Crystals that contain oxygen: minimum direct gaps

Here are the minimum direct gaps of 6 crystals that contain oxygen, as obtained from SOGGA11-X calculations with VASP. These runs start from structures that had already been relaxed with r2SCAN. The mean atomic mass is given by the composition, so it does not come out of the calculations.

| crystal | mean atomic mass (u) | minimum direct gap (eV) |
|---|---|---|
| YAgO2 (P6_3/mmc) | 57.2 | 6.46 |
| Al2O3 (Cmc2_1) | 20.4 | 8.00 |
| Al2O3 (Cmcm) | 20.4 | 8.86 |
| Al2O3 (C2/m) | 20.4 | 9.27 |
| SiO2 (P3_221) | 20.0 | 9.96 |
| Al2O3 (R-3c) | 20.4 | 10.50 |

The extremes of the minimum direct gap are Al2O3 (R-3c) at 10.50 eV and YAgO2 at 6.46 eV. The minimum direct gap and the mean atomic mass tend to move in opposite directions in this table. The trend breaks for Al2O3 (R-3c) and SiO2. Although Al2O3 (R-3c) has the larger minimum direct gap of the two (10.50 eV and 9.96 eV), its mean atomic mass is higher, at 20.4 u against 20.0 u.